**Maximum atomic spin moment and gap between filled and empty levels of point defects in crystals that contain niobium, as calculated**

Each row is one of 9 point defects in crystals that contain niobium, and the columns give the maximum atomic spin moment and gap between filled and empty levels. The numbers are calculated, using PBE as implemented in VASP 6.6.1. Before any of this, the structures had already been relaxed with PBEsol.

<table>
<tr><th>crystal</th><th>crystal structure</th><th>defect</th><th>max. spin moment of an atom (μB)</th><th>gap between filled and empty levels (eV)</th></tr>
<tr><td>LaYNb2O8</td><td>C2</td><td>La-on-Nb antisite (site 2 of 2), cell of 24 atoms</td><td>0.313</td><td>0.00</td></tr>
<tr><td>TaNb2N3</td><td>R32</td><td>Nb vacancy, −1% biaxial strain in the (0001) plane, cell of 23 atoms</td><td>0.140</td><td>0.00</td></tr>
<tr><td>NaLiTaNbO6</td><td>R3</td><td>Ta vacancy, cell of 39 atoms</td><td>0.815</td><td>0.00</td></tr>
<tr><td>CsNbWO6</td><td>Imma</td><td>W vacancy, cell of 35 atoms</td><td>0.606</td><td>0.00</td></tr>
<tr><td>LiNbO3</td><td>R-3</td><td>Nb-on-Li antisite, cell of 40 atoms</td><td>0.743</td><td>0.02</td></tr>
<tr><td>ScNbGe2O8</td><td>I-4</td><td>Ge vacancy (site 1 of 2), cell of 23 atoms</td><td>0.572</td><td>0.13</td></tr>
<tr><td>YNbO4</td><td>P2/c</td><td>12.5% N</td><td>0.424</td><td>0.17</td></tr>
<tr><td>Y2TaNbO8</td><td>C2</td><td>far pair of N dopants, cell of 24 atoms</td><td>0.495</td><td>0.29</td></tr>
<tr><td>TaNbAl2N4O2</td><td>P1</td><td>Si-doped, cell of 30 atoms</td><td>0.183</td><td>0.66</td></tr>
</table>

If you look for a relation between the maximum atomic spin moment and the gap between filled and empty levels here, you won't find a clear one.